# Crystals of space group P3m1 and their maximum zone-centre phonon frequency without LO shift and formation energy

The following table gives the maximum zone-centre phonon frequency without LO shift and formation energy for 12 crystals of space group P3m1. Every entry is the result of a PBEsol calculation performed with the unnamed code.

```
crystal     max. phonon at Γ, no LO shift (cm⁻¹)  formation energy (eV/atom)
SrZnCdAs2                                    191                      -0.608
ZnCd3Se4                                     219                      -0.573
In6SbAs5                                     220                      -0.159
Ca4As2S                                      308                      -1.008
Al2GaSbAs2                                   365                      -0.255
AlCuIr                                       369                      -0.202
AlGa2AsP2                                    425                      -0.421
Al2GaInP4                                    440                      -0.416
MgCu3O4                                      581                      -0.964
TaNb2MoC2                                    655                      -0.499
HfTa2SiC4                                    699                      -0.007
MgGePN                                       703                      -0.421
```

I can see no clear relation between maximum zone-centre phonon frequency without LO shift and formation energy in this table. Although the maximum zone-centre phonon frequency without LO shift of HfTa2SiC4 (699 cm⁻¹) is close to that of MgGePN (703 cm⁻¹), their formation energies differ markedly, at -0.007 eV/atom and -0.421 eV/atom. The maximum zone-centre phonon frequency without LO shift ranges from 191 cm⁻¹ for SrZnCdAs2 to 703 cm⁻¹ for MgGePN. If I take only the 5 crystals that contain arsenic, the mean maximum zone-centre phonon frequency without LO shift comes to 302 cm⁻¹. The remaining crystals give a mean of 524 cm⁻¹.